A survey of crystals that contain germanium by calculated estimated Vickers hardness and mean nearest-neighbour distance

For 12 crystals that contain germanium, the estimated Vickers hardness and mean nearest-neighbour distance listed here were calculated with PET-OMAD-S, using UPET 0.3.1.

```
crystal            estimated Vickers hardness (GPa)  mean nearest-neighbour distance (Å)
Si3Ge11 (Cm)                                   6.37                                2.413
Si3Ge3SnC (Pmm2)                               6.46                                2.178
Si5Ge (I-4m2)                                  7.36                                2.361
Si2Ge3Sn (Pmn2_1)                              5.38                                2.420
Si4Ge4SnC (Cm)                                 6.82                                2.226
Si3GeSn3 (Cm)                                  4.03                                2.475
Ge3Sn (Fmm2)                                   3.06                                2.514
Ge3Sn3N8 (C2)                                  7.56                                1.888
Si9GeC2 (Cm)                                   9.57                                2.071
SiGe7 (Pmn2_1)                                 6.55                                2.426
Ge9Sn (R3m)                                    5.10                                2.471
Si8GeSn (R3m)                                  6.22                                2.377
```

In general, a larger mean nearest-neighbour distance goes with a lower estimated Vickers hardness, though not in every case. For SiGe7, the mean nearest-neighbour distance of 2.426 Å exceeds the 2.377 Å of Si8GeSn, yet its estimated Vickers hardness is higher, 6.55 GPa against 6.22 GPa, contrary to the trend. In the comparison of Si5Ge with Si3Ge3SnC, the tendency is also broken. Here Si5Ge shows the larger mean nearest-neighbour distance, 2.361 Å as opposed to 2.178 Å, but an estimated Vickers hardness of 7.36 GPa that is higher than the 6.46 GPa of Si3Ge3SnC.